Computed minimum optical phonon frequency, elastic constant C12, Poisson's ratio and elastic constant C44, crystals that contain silicon

Calculations with SevenNet-l3i5 in SevenNet gave the minimum optical phonon frequency, elastic constant C12, Poisson's ratio and elastic constant C44 shown below for 8 crystals that contain silicon.

```
crystal,structure,min. optical phonon at Γ (cm⁻¹),C12 (GPa),Poisson's ratio,C44 (GPa)
NiIrSi4,R-3m,60.6,113.9,0.45,14.37
Ru4SiGe3,R3,93.1,104.5,0.35,38.82
Ti3Co3Si2Ge,P-62m,105.6,107.8,0.31,82.69
Mn6AlSi,Pm-3,121.5,66.0,0.27,67.78
Mg4SiGeO8,P3m1,131.6,75.3,0.27,64.58
ZrSi2SnO8,I-4m2,137.5,57.4,0.31,80.82
TiSiC2,R3m,137.9,102.9,0.33,35.52
VRuSi,half-Heusler,278.2,176.1,0.40,46.18
```

- Sorting by elastic constant C12 shows a tendency: a higher elastic constant C12 is usually paired with a higher Poisson's ratio.
- Mg4SiGeO8 departs from the tendency relative to ZrSi2SnO8: a higher elastic constant C12 (75.3 GPa against 57.4 GPa) with a lower Poisson's ratio (0.27 against 0.31).
- VRuSi has the highest elastic constant C12 in the table, 176.1 GPa, and ZrSi2SnO8 the lowest, 57.4 GPa.